Calculated mean nearest-neighbour distance and density for crystals that contain cobalt

Listed below are 12 crystals that contain cobalt with their mean nearest-neighbour distance and density, as calculated with MACE-MPA-0 in MACE 0.3.16. The mean atomic mass listed for each crystal followed from its formula and was not computed. Whether every one of these crystals can be made was not shown by these calculations. Some of them exist only on paper.

```
crystal              mean nearest-neighbour distance (Å)  mean atomic mass (u)  density (g/cm³)
Co2NiSi6 (Immm)                                   2.3242                    38            4.870
CoNiMoSi6 (I4mm)                                  2.3406                    42            5.093
CoNi3Si4 (P2_1/m)                                 2.2778                    43            6.035
CrCo2Si (Heusler)                                 2.4420                    49            7.331
Al8Co3Cu3Pt2 (Pmm2)                               2.5163                    61            7.875
Co2Ge (Pnma)                                      2.3758                    63            9.112
CoNi2Pd3 (Amm2)                                   2.5845                    83           10.215
MnCoAuGe (F-43m)                                  2.6673                    96           10.898
TaCo4Mo (F-43m)                                   2.4901                    85           11.440
Co3Cu3Pt2 (P-4m2)                                 2.5864                    95           12.429
Co2Ir (P3m1)                                      2.5201                   103           13.845
CoNiPtW (Pmmm)                                    2.6020                   124           15.648
```

The largest mean nearest-neighbour distance was calculated for MnCoAuGe, at 2.6673 Å, and the smallest mean nearest-neighbour distance for CoNi3Si4, at 2.2778 Å. The table showed a tendency for crystals of larger mean nearest-neighbour distance to have a higher mean atomic mass. The tendency did not hold for Co3Cu3Pt2 and Co2Ir. With a larger mean nearest-neighbour distance (2.5864 Å against 2.5201 Å), Co3Cu3Pt2 nevertheless had the lower mean atomic mass of the two (95 u against 103 u). Although the mean nearest-neighbour distance of Al8Co3Cu3Pt2 (2.5163 Å) was close to that of Co2Ir (2.5201 Å), the mean atomic mass differed markedly between them, 61 u against 103 u.